Calculations with PBE in VASP gave the band gap and surface energy shown here. The set covers 9 films that contain aluminium.

```
crystal         crystal structure    film  band gap (eV)  surface energy (J/m²)
AlB3N4(11-20)                P3m1   5.4 Å            2.4                   0.06
AlGaAsN(11-20)                R3m   7.1 Å            0.8                   0.07
AlIn2As2P(010)                 Cm   8.4 Å            1.3                   0.55
AlInP2(11-20)                 R3m   8.1 Å            1.5                   0.66
Al2Si(10-10)            CdI2 type   7.4 Å            0.0                   0.79
ZnAl(11-20)                  R-3m   5.7 Å            0.0                   0.80
LaAl3Cu(100)                 I4mm   6.5 Å            0.0                   1.27
Al2Ni(001)                   Immm  12.0 Å            0.0                   1.56
AlCo(110)               CsCl type  16.2 Å            0.0                   2.12
```

A larger band gap usually goes with a lower surface energy in this table. The trend fails for AlInP2(11-20) against AlGaAsN(11-20). Band gap: 1.5 eV and 0.8 eV. Surface energy: 0.66 J/m² and 0.07 J/m². The surface energy of AlInP2(11-20) is higher despite the larger band gap. The surface energy spans from 0.06 J/m² for AlB3N4(11-20) to 2.12 J/m² for AlCo(110).